For 11 point defects in crystals that contain oxygen, the gap between filled and empty levels and distance to the site's neighbours were calculated with r2SCAN in the unnamed code and collected in the table below.

| crystal | crystal structure | defect | gap between filled and empty levels (eV) | mean distance to neighbours (Å) |
|---|---|---|---|---|
| CaWO4 | I4_1/a | 12.5% Bi | 0.00 | 2.4513 |
| MgO | rock salt | Pb-doped, cell of 54 atoms | 3.40 | 2.3411 |
| ZnO | rock salt | P-doped, cell of 54 atoms | 0.00 | 2.2972 |
| Li3BiO4 | P2/c | 12.5% F | 0.00 | 2.2971 |
| PbTiO3 | P4mm | Zr-doped, cell of 40 atoms | 0.00 | 2.2707 |
| GdTaO4 | C2/c | 6.25% F | 0.38 | 2.0800 |
| Ta2O5 | Pmmn | 25% Sn | 0.00 | 2.0502 |
| InGaZnO4 | R3m | Mg-doped, cell of 49 atoms | 1.92 | 1.9939 |
| Mg2Zn3O5 | Imm2 | Cu-doped, cell of 30 atoms | 0.60 | 1.9764 |
| LaVO4 | P2_1/c | W-doped, cell of 24 atoms | 0.58 | 1.8051 |
| Mg2Zn5O7 | R3m | Al-doped, cell of 42 atoms | 0.00 | 1.7999 |

Of the crystals listed, CaWO4 with 12.5% Bi had the largest distance to the site's neighbours, 2.4513 Å, and Al-doped Mg2Zn5O7 had the smallest distance to the site's neighbours, 1.7999 Å. Sorting the crystals by gap between filled and empty levels left their values of distance to the site's neighbours without any clear pattern.